Worked example: bulk modulus, density of states at the Fermi level and elastic constant C33 of crystals that contain sulfur

Here 10 crystals that contain sulfur are set out with their bulk modulus, density of states at the Fermi level and elastic constant C33. None of these figures is measured: each was computed with PBE+D3(BJ) in VASP.

| crystal | structure | bulk modulus (GPa) | DOS at the Fermi level (states/eV per atom) | C33 (GPa) |
|---|---|---|---|---|
| SnSeS | P-3m1 | 34.94 | 0.43 | 30 |
| TiSeS | P3m1 | 42.26 | 0.25 | 53 |
| ReTeS | P-6m2 | 49.00 | 0.79 | 69 |
| NbSeS | P6_3mc | 53.10 | 0.99 | 66 |
| NbSeS | R3m | 54.83 | 0.92 | 70 |
| VS2 | CdI2 type | 55.64 | 0.69 | 58 |
| NbS2 | R3m | 56.51 | 0.90 | 63 |
| TaMoSe2S2 | P-6m2 | 56.76 | 0.46 | 65 |
| NbS2 | P6_3/mmc | 56.76 | 0.96 | 62 |
| TaS2 | R3m | 57.89 | 0.77 | 61 |

The elastic constant C33 and the density of states at the Fermi level broadly rise together: the crystals with a higher elastic constant C33 are, for the most part, those with a higher density of states at the Fermi level. Compare ReTeS with NbS2 (P6_3/mmc). The elastic constant C33 of ReTeS is higher (69 GPa against 62 GPa), while its density of states at the Fermi level is lower (0.79 states/eV per atom against 0.96 states/eV per atom). Likewise, NbSeS (R3m) has a higher elastic constant C33 than NbSeS (P6_3mc) (70 GPa and 66 GPa respectively), while its density of states at the Fermi level is lower (0.92 states/eV per atom and 0.99 states/eV per atom). At one end of the range of densities of states at the Fermi level stands NbSeS (P6_3mc), with 0.99 states/eV per atom. At the other end is TiSeS, with 0.25 states/eV per atom.